### Comparison of crystals of space group P6/mmm by calculated density and mean nearest-neighbour distance

The table reports density and mean nearest-neighbour distance for 14 crystals of space group P6/mmm. These values were not measured but calculated, with optB88-vdW in CP2K 2026.2. It should be kept in mind that the mean atomic mass follows from the formula and is not a calculated result.

```
crystal  density (g/cm³)  mean nearest-neighbour distance (Å)  mean atomic mass (u)
MgB2                 2.6                                 2.03                  15.3
AlB2                 3.1                                 1.95                  16.2
WS3                  4.2                                 2.35                  70.0
TiB2                 4.5                                 1.96                  23.2
SrGa2                4.8                                 2.84                  75.7
ZrP2                 5.0                                 2.58                  51.1
VB2                  5.1                                 1.92                  24.2
WSe3                 5.3                                 2.48                 105.2
CaCd2                5.5                                 3.07                  88.3
ZrB2                 6.1                                 2.07                  37.6
WO3                  6.4                                 1.90                  58.0
Hg                  11.3                                 3.24                 200.6
TaB2                12.2                                 2.00                  67.5
LaPt5               16.1                                 2.80                 185.7
```

The largest mean nearest-neighbour distance in the table is found for Hg (3.24 Å), and the smallest mean nearest-neighbour distance for WO3 (1.90 Å). In most cases, the mean atomic mass is higher where the mean nearest-neighbour distance is larger. One deviation is seen for MgB2 compared with WO3: the mean nearest-neighbour distance is larger for MgB2 (2.03 Å) than for WO3 (1.90 Å), whereas the mean atomic mass of MgB2 (15.3 u) is lower than that of WO3 (58.0 u). For SrGa2 and LaPt5, the mean nearest-neighbour distance is almost identical (2.84 Å against 2.80 Å), whereas the mean atomic mass differs clearly (75.7 u against 185.7 u). The mean nearest-neighbour distance grows monotonically as one element is moved down its group: WO3 1.90 Å, WS3 2.35 Å, WSe3 2.48 Å.